Crystals of three elements compared by densities of states near the Fermi level

For this exercise we calculated the densities of states near the Fermi level of 7 crystals of three elements with AM05, using Elk, and collected the results in the table. Keep in mind that the geometries come from a PBEsol relaxation carried out beforehand. The mean atomic mass in the table is not a result of the calculations. It follows from the formula alone.

| crystal | structure | DOS within 0.2 eV of the Fermi level (states/eV per atom) | mean atomic mass (u) |
|---|---|---|---|
| SiSnSe | P4/nmm | 0.29 | 75.26 |
| Ti2ZnPd | P4/mmm | 1.03 | 66.88 |
| AlCoCu | half-Heusler | 0.84 | 49.82 |
| GdCo3B2 | P6/mmm | 0.56 | 59.28 |
| Al2NiPt | Pmn2_1 | 0.35 | 76.93 |
| NiRuGe2 | P4/mmm | 0.50 | 76.26 |
| TaSiAs | P4/nmm | 0.24 | 94.65 |

Compare the mean atomic mass with the density of states near the Fermi level: where the first is higher, the second is usually lower. Ti2ZnPd and AlCoCu go against this. The mean atomic mass is higher for Ti2ZnPd (66.88 u) than for AlCoCu (49.82 u), whereas the density of states near the Fermi level of Ti2ZnPd, 1.03 states/eV per atom, is higher than that of AlCoCu, 0.84 states/eV per atom. Of the crystals in the table, Ti2ZnPd has the highest density of states near the Fermi level, 1.03 states/eV per atom, and TaSiAs has the lowest, 0.24 states/eV per atom.